# Calculated electron affinity, ionisation energy and band gap of films with (110) faces

The table lists electron affinity, ionisation energy and band gap for 16 films with (110) faces. All values were calculated with PBE in CP2K 2026.2. The geometries used here come from an earlier relaxation with PBEsol.

```
crystal         crystal structure                     film  electron affinity (eV)  ionisation energy (eV)  band gap (eV)
TaBO4(110)               I4_1/amd                    6.6 Å                   4.688                    8.06           3.37
Rb4HCl3(110)               P4/mmm                    9.7 Å                   0.855                    3.88           3.02
Mg3ZnO4(110)               P4/mmm                    4.2 Å                   2.601                    4.93           2.33
AlN(110)              zinc blende                    4.6 Å                   3.608                    5.18           1.57
CdTe(110)             zinc blende                   11.5 Å                   3.666                    5.18           1.51
Sc4GaN5(110)                 C2/m                    5.9 Å                   2.358                    3.42           1.06
GaAlP2(110)                 I-42d                    9.6 Å                   4.550                    5.54           0.99
LiVF4(110)                 I4_1/a                    6.9 Å                   4.069                    5.02           0.95
YScInN3(110)                 I4mm                    9.4 Å                   2.794                    3.69           0.89
Sc3AlInN5(110)               I4mm                    4.5 Å                   3.076                    3.81           0.73
TiSnSe4(110)                 Imma                   10.4 Å                   5.199                    5.68           0.49
K3Sb(110)                   Fm-3m                   11.9 Å                   2.264                    2.66           0.39
In3SbAs2(110)                   –  13 Å, Sb at the surface                   4.093                    4.43           0.34
Sc2AlGaN4(110)             P4/mmm                    6.5 Å                   3.491                    3.79           0.30
InBi(110)             zinc blende                    9.5 Å                   3.826                    4.09           0.27
YSc4N5(110)                  I4/m                   20.4 Å                   3.702                    3.87           0.17
```

A tendency is seen: as the electron affinity rises, the ionisation energy mostly rises with it. Against this trend, the ionisation energy of YScInN3(110) (3.69 eV) is lower than that of Rb4HCl3(110) (3.88 eV), even though the electron affinity of YScInN3(110) (2.794 eV) is larger than that of Rb4HCl3(110) (0.855 eV). A mean ionisation energy of 3.72 eV is found for the 5 crystals that contain scandium, against 4.97 eV for the rest.